Here we collect calculated values of the formation energy, Young's modulus, transverse speed of sound and lattice parameter c for 7 crystals of space group C2 that contain phosphorus. Every value comes from r2SCAN calculations run in the unnamed code.

```
crystal       formation energy (eV/atom)  Young's modulus (GPa)  transverse speed of sound (km/s)   c (Å)
Zn3SiGe2P6                         -0.29                    139                              3.78  7.6492
Zn2Ge2Sb3P                         -0.08                     90                              2.59  5.9302
Ga4Cu2P2Se3S                       -0.57                    102                              2.84  5.4677
Ga4Cu2P2SeS3                       -0.62                    109                              3.06  5.3838
Zn2Ge2SbP3                         -0.19                    117                              3.19  5.6340
Ga6Sb2AsP3                         -0.36                    114                              3.07  8.0940
Zn3Si2GeP6                         -0.32                    143                              3.95  7.6135
```

Of the crystals listed, Zn3Si2GeP6 has the highest Young's modulus (143 GPa) and Zn2Ge2Sb3P the lowest (90 GPa). In this set the transverse speed of sound and the Young's modulus put the crystals in one and the same order.